## Surface energy and density of states near the Fermi level of films with (10-10) faces

For this part of the report, 10 films with (10-10) faces were calculated with PBEsol in Quantum ESPRESSO 7.5, and their surface energy and density of states near the Fermi level are given in the table.

| crystal | crystal structure | film | surface energy (J/m²) | DOS within 0.2 eV of the Fermi level (states/eV per atom) |
|---|---|---|---|---|
| TaN(10-10) | P-62m | 6.0 Å | 3.715 | 0.5 |
| TaNb2C3(10-10) | P-3m1 | 5.4 Å | 3.532 | 0.4 |
| HfRe2(10-10) | P6_3/mmc | 4.5 Å | 3.299 | 1.5 |
| NiRu(10-10) | R-3m | 4.5 Å | 2.920 | 1.9 |
| Ni(10-10) | hcp | 16.9 Å | 2.342 | 1.9 |
| Pd(10-10) | P6_3/mmc | 4.7 Å | 1.729 | 1.8 |
| MgGaAu2(10-10) | P6_3/mmc | 11.4 Å | 1.374 | 0.4 |
| InAuO2(10-10) | R-3m | 5.7 Å | 1.281 | 0.7 |
| PdPt2Sn6(10-10) | P-3m1 | 3.9 Å | 0.930 | 0.5 |
| ZnCoTe2(10-10) | P-3m1 | 14.5 Å | 0.391 | 0.6 |

TaN(10-10) came out with the highest surface energy, 3.715 J/m², and ZnCoTe2(10-10) with the lowest surface energy, 0.391 J/m². Within this set of crystals, surface energy and density of states near the Fermi level showed no clear connection.